The data set covers 6 crystals of space group P-6m2 that contain selenium. For each of them the table gives the electronic permittivity and density, calculated with PBE in VASP.

<table>
<tr><th>crystal</th><th>electronic relative permittivity</th><th>density (g/cm³)</th></tr>
<tr><td>Ca2SeS</td><td>4.17</td><td>2.609</td></tr>
<tr><td>Ca3Se2S</td><td>5.41</td><td>3.343</td></tr>
<tr><td>Y2MgSe4</td><td>5.57</td><td>3.776</td></tr>
<tr><td>La2Se2S</td><td>5.93</td><td>4.425</td></tr>
<tr><td>Y2Te2Se</td><td>7.46</td><td>4.711</td></tr>
<tr><td>YHSe</td><td>8.78</td><td>5.596</td></tr>
</table>

I find the highest density for YHSe (5.596 g/cm³) and the lowest density for Ca2SeS (2.609 g/cm³). Every crystal holds the same rank by density as by electronic permittivity. Averaged over the 3 crystals that contain sulfur, the density is 3.459 g/cm³. For the rest it is 4.694 g/cm³.